The following table contains calculated band gap and mean nearest-neighbour distance for 20 crystals that contain oxygen. The calculations were done with PBE in the unnamed plane-wave code. Note on the mean atomic mass: it follows from the formula and does not depend on the calculations.

```
crystal            structure  mean atomic mass (u)  band gap (eV)  mean nearest-neighbour distance (Å)
Li7TaO6                   R3                 23.25           4.44                                 1.94
TiO2                  P6_222                 26.62           3.37                                 1.82
BaSr2Zr3O9             P-3m1                 48.68           3.27                                 2.26
Sr3CaNb2O9             P-3m1                 42.18           2.96                                 2.13
NaNbO3                   R3m                 32.78           2.48                                 2.02
PbTiO3                  I4/m                 60.61           2.42                                 1.93
Hf3GeO8                 C2/m                 61.34           2.30                                 2.00
CaTi2PbO6             P4/mmm                 43.90           1.91                                 2.11
TaVO5                 P2_1/m                 44.56           1.61                                 1.79
CaSnO3      cubic perovskite                 41.36           1.40                                 2.20
Mn2NiO3                P-3m1                 36.09           0.77                                 2.17
GeSn3O8                 C2/m                 46.40           0.66                                 1.99
Be3CoO4                 Amm2                 18.75           0.17                                 1.67
MgZnCd4O6               P3m1                 52.94           0.15                                 2.10
RbYCr2O6              P4/mmm                 37.44           0.00                                 2.06
Cd3FeO4                 Fmmm                 57.13           0.00                                 2.02
CoRuO3                   R3c                 41.60           0.00                                 1.94
FeGeO3                  C2/c                 35.29           0.00                                 1.82
NbMoO5                  Amm2                 38.41           0.00                                 1.91
Zn3CdO4                Pm-3m                 46.57           0.00                                 2.23
```

The 3 crystals that contain cadmium have a mean band gap of 0.05 eV, compared with 1.63 eV for the others. The mean atomic masses show no clear dependence on the band gaps in this table.